For 6 films that contain silicon, the table gives density of states near the Fermi level and work function. The values come from vdW-DF-C09 calculations that I run in SIESTA. The geometries are those relaxed with r2SCAN, a separate step with another method.

| crystal | crystal structure | film | DOS within 0.2 eV of the Fermi level (states/eV per atom) | work function (eV) |
|---|---|---|---|---|
| ZrTiSi4(001) | P2/c | 6.4 Å | 0.490 | 4.088 |
| CoNi2Si6(100) | Immm | 7.6 Å | 0.279 | 4.909 |
| NbSi2(0001) | P6_422 | 8.8 Å | 0.771 | 3.953 |
| TiSi(100) | Pnma | 9.7 Å | 0.558 | 2.798 |
| Si2GeSnC2(010) | Cm | 5.1 Å | 0.401 | 4.943 |
| IrSi2(111) | fluorite | 16.4 Å | 0.421 | 5.045 |

CoNi2Si6(100) has the lowest density of states near the Fermi level, 0.279 states/eV per atom, and NbSi2(0001) the highest, 0.771 states/eV per atom. As a rule, though not a strict one, a crystal with a higher density of states near the Fermi level has a smaller work function. IrSi2(111) and CoNi2Si6(100) go against this: IrSi2(111) has the higher density of states near the Fermi level (0.421 states/eV per atom against 0.279 states/eV per atom), yet its work function is larger, 5.045 eV against 4.909 eV.